For 8 crystals of space group Pm-3m that contain phosphorus, the table reports formation energy and lattice parameter a as obtained from calculations with MACE-MPA-0. These calculations were carried out in MACE 0.3.16. Unlike the other columns, the mean atomic mass comes from the formula alone.

```
crystal  formation energy (eV/atom)  mean atomic mass (u)  a (Å)
Ca3PN                        -1.045                    33   4.74
Fe4P                          0.396                    51   4.09
B4P3N                         0.864                    19   4.25
B4PN3                         1.151                    15   3.88
Ga4PN3                        0.191                    44   4.55
Ga4P3N                        0.137                    48   4.94
Sr3PN                        -0.795                    62   5.08
Ba3PN                        -0.590                    91   5.39
```

At 5.39 Å, the lattice parameter a of Ba3PN is the largest in the set. At 3.88 Å, that of B4PN3 is the smallest. Crystals with a larger lattice parameter a tend to have a lower formation energy. A counterexample is found in Ba3PN and Ca3PN. With 5.39 Å against 4.74 Å, Ba3PN has the larger lattice parameter a. With -0.590 eV/atom against -1.045 eV/atom, its formation energy is still higher than that of Ca3PN.